The following table covers 8 crystals that contain indium. Their formation energy and volume per atom are not measured values but results of PBE calculations that I carried out with the unnamed code. The column of mean atomic masses is derived from the formulas alone.

| crystal | structure | formation energy (eV/atom) | mean atomic mass (u) | volume per atom (Å³) |
|---|---|---|---|---|
| NaInSnO4 | Pmc2_1 | -1.62 | 45.79 | 13.088 |
| AlGaIn2N4 | P3m1 | -0.29 | 47.80 | 13.571 |
| In8PN7 | Cm | 0.14 | 65.47 | 17.174 |
| AlInB2Sb4 | P-4m2 | 0.34 | 81.31 | 25.208 |
| Na8InAg3Pb4 | P-6m2 | -0.09 | 90.70 | 29.317 |
| Ga2In2Sb3N | R3m | 0.22 | 93.55 | 28.629 |
| In3Sb2As | C222_1 | -0.15 | 110.48 | 34.077 |
| La3In | Cu3Au type | -0.30 | 132.89 | 32.739 |

The formation energy is highest for AlInB2Sb4 and lowest for NaInSnO4, with values of 0.34 eV/atom and -1.62 eV/atom. Across this set, the mean atomic mass gives no reliable indication of the formation energy.